# On the lattice parameter a and maximum zone-centre phonon frequency without LO shift of crystals of space group F-43m that contain tin

PET-MAD-S 1.6 calculations in UPET 0.3.1 give the lattice parameter a and maximum zone-centre phonon frequency without LO shift shown below for 9 crystals of space group F-43m that contain tin.

```
crystal   a (Å)  max. phonon at Γ, no LO shift (cm⁻¹)
AgAu2Sn    6.75                                   114
MgAgAuSn   6.75                                   175
LiMgAuSn   6.61                                   309
Mg2AuSn    6.91                                   232
Mg2CuSn    6.72                                   264
LiMgAgSn   6.68                                   317
Cu2AuSn    6.34                                   146
InCu4Sn    7.11                                   270
LiCdPtSn   6.52                                   305
```

LiMgAgSn shows the highest maximum zone-centre phonon frequency without LO shift here (317 cm⁻¹), while AgAu2Sn shows the lowest (114 cm⁻¹). Across these crystals, the lattice parameter a says little about the maximum zone-centre phonon frequency without LO shift. The lattice parameter a of MgAgAuSn (6.75 Å) is close to that of Mg2CuSn (6.72 Å), while the maximum zone-centre phonon frequencies without LO shift differ clearly (175 cm⁻¹ and 264 cm⁻¹). Mean maximum zone-centre phonon frequency without LO shift: 310 cm⁻¹ for the 3 crystals that contain lithium, 200 cm⁻¹ for the others.